**Density of states near the Fermi level, defect formation energy and outward shift of the neighbours of point defects in crystals that contain niobium**

The table below lists 11 point defects in crystals that contain niobium with their density of states near the Fermi level, defect formation energy and outward shift of the neighbours, all of them calculated with PBEsol in the unnamed code.

| crystal | crystal structure | defect | DOS within 0.4 eV of the Fermi level (states/eV per atom) | defect formation energy (eV) | mean outward shift of neighbours (Å) |
|---|---|---|---|---|---|
| NbNi3 | Pmmn | Ni vacancy (site 1 of 2), cell of 31 atoms | 0.66 | 1.7 | -0.019 |
| Nb2CN | Pmm2 | N vacancy, cell of 31 atoms | 0.50 | 3.6 | 0.033 |
| Nb3S4 | P6_3/m | S vacancy (6-fold site), cell of 27 atoms | 0.46 | 3.4 | 0.009 |
| NbW3 | P4/mmm | Nb-on-W antisite (next to 8 W), cell of 32 atoms | 0.43 | -0.1 | 0.017 |
| Nb5C2N3 | P-6m2 | N vacancy (site 2 of 2), cell of 39 atoms | 0.43 | 4.4 | 0.024 |
| TiNbSi4 | Amm2 | Nb-on-Ti antisite, cell of 30 atoms | 0.41 | 0.6 | 0.030 |
| Ti3NbCN3 | R3m | C vacancy, cell of 31 atoms | 0.41 | 1.0 | 0.069 |
| Nb2W2AsP3 | Fmm2 | W-on-Nb antisite, cell of 24 atoms | 0.41 | 1.4 | -0.026 |
| Nb2Si3C5 | P3m1 | C vacancy (site 2 of 5), cell of 39 atoms | 0.37 | 1.5 | -0.035 |
| TiNbC2 | P4/mmm | C vacancy (next to 4 Nb and 2 Ti), cell of 31 atoms | 0.29 | 0.4 | 0.098 |
| HfTa2Nb3N6 | Amm2 | Nb-on-Ta antisite (site 2 of 2), cell of 24 atoms | 0.28 | -0.2 | 0.014 |

Looking across the table, a higher density of states near the Fermi level tends to come with a higher defect formation energy. An exception is the Nb-on-W antisite in NbW3: its density of states near the Fermi level is higher than that of the C vacancy in Nb2Si3C5 (0.43 states/eV per atom against 0.37 states/eV per atom), yet its defect formation energy is lower (-0.1 eV against 1.5 eV). Of all the crystals here, the density of states near the Fermi level is highest for the Ni vacancy in NbNi3 (0.66 states/eV per atom) and lowest for the Nb-on-Ta antisite in HfTa2Nb3N6 (0.28 states/eV per atom).